Calculated band gaps for crystals with the zinc-blende structure

The table lists the band gaps of 9 crystals with the zinc-blende structure, calculated with LDA+SOC in Elk. A relaxation with PBE provides the crystal structures used here. We obtain the mean atomic mass from the formula, not from the calculations.

\begin{tabular}{lrr}
\hline
crystal & mean atomic mass (u) & band gap (eV) \\
\hline
ScN & 29.48 & 2.3 \\
GePb & 139.91 & 0.0 \\
AlN & 20.49 & 3.2 \\
TiGe & 60.25 & 0.2 \\
BN & 12.41 & 4.3 \\
InN & 64.41 & 0.0 \\
GeSn & 95.67 & 0.0 \\
SiGe & 50.36 & 0.5 \\
GaN & 41.87 & 1.5 \\
\hline
\end{tabular}

The band gap decreases steadily along BN 4.3 eV, AlN 3.2 eV, GaN 1.5 eV, InN 0.0 eV, where only one element moves down its group. A larger band gap tends to go with a lower mean atomic mass.